The work function and net spin moment per atom in this table belong to 15 films with (10-10) faces that contain nickel and result from calculations with PBEsol in VASP 6.6.1.

\begin{tabular}{lrrrr}
\hline
crystal & crystal structure & film & work function (eV) & net moment per atom (μB) \\
\hline
Al6Co2NiRu3(10-10) & P-3m1 & 10.7 Å & 4.591 & 0.1 \\
Al2CoNiCu2(10-10) & – & 7 Å, Co at the surface & 4.877 & 0.2 \\
Mg4NiO5(10-10) & – & 14 Å, Ni at the surface & 5.547 & 0.2 \\
NiCu(10-10) & R-3m & 5.0 Å & 4.816 & 0.2 \\
InNi3(10-10) & P6\_3/mmc & 4.6 Å & 4.518 & 0.2 \\
CoNi2O3(10-10) & P-3m1 & 5.0 Å & 5.760 & 0.5 \\
NiPd(10-10) & P-3m1 & 9.2 Å & 5.154 & 0.5 \\
NiPt(10-10) & R-3m & 6.2 Å & 5.305 & 0.6 \\
Ni(10-10) & hcp & 10.6 Å & 5.077 & 0.7 \\
Cr3Fe4Ni2(10-10) & – & 10 Å, Ni at the surface & 5.037 & 0.8 \\
Co3Ni2Ir(10-10) & P-3m1 & 6.6 Å & 4.876 & 1.1 \\
Cr3NiSb4(10-10) & P-3m1 & 6.8 Å & 4.718 & 1.2 \\
CoNi(10-10) & R-3m & 5.6 Å & 4.808 & 1.2 \\
Mn2NiO3(10-10) & P-3m1 & 5.3 Å & 4.640 & 1.6 \\
FeNi(10-10) & R-3m & 3.6 Å & 4.673 & 1.8 \\
\hline
\end{tabular}

The net spin moment per atom is largest for FeNi(10-10), at 1.8 μB, and smallest for Al6Co2NiRu3(10-10), at 0.1 μB. The work function and the net spin moment per atom show no clear relation in this table.